**Crystals of space group Pmmm and their Debye temperature, mean nearest-neighbour distance and maximum zone-centre phonon frequency without LO shift**

Calculations with UPET at the PET-OMAD-S level furnish the Debye temperature, mean nearest-neighbour distance and maximum zone-centre phonon frequency without LO shift of the 13 crystals of space group Pmmm collected in the following table.

\begin{tabular}{lrrr}
\hline
crystal & elastic Debye temperature (K) & mean nearest-neighbour distance (Å) & max. phonon at Γ, no LO shift (cm⁻¹) \\
\hline
Zn2PdPt & 310 & 2.64 & 205 \\
TiTaW2 & 235 & 2.75 & 282 \\
Hf2SiGe & 247 & 2.71 & 320 \\
Al5Cu & 392 & 2.72 & 325 \\
LiLaGeP2 & 245 & 2.60 & 350 \\
ZrTi7Si8 & 438 & 2.63 & 382 \\
ZrNbSi2 & 384 & 2.65 & 398 \\
ZrTaSi2 & 336 & 2.65 & 402 \\
LiYInP2 & 313 & 2.63 & 407 \\
Hf3Ti5N8 & 631 & 2.14 & 664 \\
Ta3VC4 & 549 & 2.16 & 739 \\
YNbB4 & 828 & 2.03 & 815 \\
YVB4 & 815 & 1.97 & 934 \\
\hline
\end{tabular}

Taken as a whole, the table shows the Debye temperature increasing with the maximum zone-centre phonon frequency without LO shift, albeit not in every case. Compare LiYInP2 with Al5Cu: the maximum zone-centre phonon frequency without LO shift is higher for LiYInP2 (407 cm⁻¹, against 325 cm⁻¹), whereas the Debye temperature is lower (313 K, against 392 K).